### Films that contain scandium: electron affinity, ionisation energy and minimum direct gap

The table lists the electron affinity, ionisation energy and minimum direct gap of 14 films that contain scandium, calculated with PBE in CP2K 2026.2. Structural relaxation preceded these calculations and was performed with PBEsol.

| crystal | crystal structure | film | electron affinity (eV) | ionisation energy (eV) | minimum direct gap (eV) |
|---|---|---|---|---|---|
| ScTaO4(100) | Cmmm | 10.0 Å | 6.06 | 6.28 | 0.4 |
| Sc2CO(11-20) | P-6m2 | 3.8 Å | 2.51 | 2.77 | 0.3 |
| Sc2AlGaN4(110) | P4/mmm | 10.8 Å | 3.33 | 3.76 | 0.4 |
| ScIn2Cu3O6(010) | C2/m | 14.8 Å | 3.67 | 4.28 | 0.6 |
| Sc2O3(0001) | P-3m1 | 5.5 Å | 3.17 | 7.15 | 4.0 |
| Sc3AlN4(11-20) | R-3m | 6.2 Å | 2.55 | 3.65 | 1.5 |
| Li2ScInO4(100) | I-4m2 | 8.5 Å | 2.73 | 5.36 | 3.0 |
| Y2ScInN4(11-20) | R-3m | 6.7 Å | 2.49 | 3.54 | 1.1 |
| Sc2InN3(10-10) | P-3m1 | 5.6 Å | 3.47 | 3.94 | 0.5 |
| ScAlTeC(11-20) | R3m | 15.2 Å | 4.07 | 4.57 | 0.5 |
| Y2Sc3N5(010) | Immm | 4.7 Å | 2.52 | 3.05 | 0.5 |
| ScInN2(100) | C2/m | 13.7 Å | 2.63 | 4.16 | 2.0 |
| ScAlIn2N4(010) | – | 8 Å, N at the surface | 3.64 | 4.86 | 1.2 |
| Sc2Sb2Te5Se(010) | Cm | 6.0 Å | 4.47 | 4.85 | 0.4 |

The highest and lowest values of the ionisation energy are those of Sc2O3(0001) (7.15 eV) and Sc2CO(11-20) (2.77 eV). Crystals with a larger electron affinity generally have a higher ionisation energy as well. ScAlTeC(11-20) departs from this tendency: its electron affinity is larger than that of Sc2O3(0001) (4.07 eV against 3.17 eV), yet its ionisation energy is lower (4.57 eV against 7.15 eV). Among the crystals, the 7 that contain nitrogen average 3.85 eV in ionisation energy, against 5.04 eV for the remainder.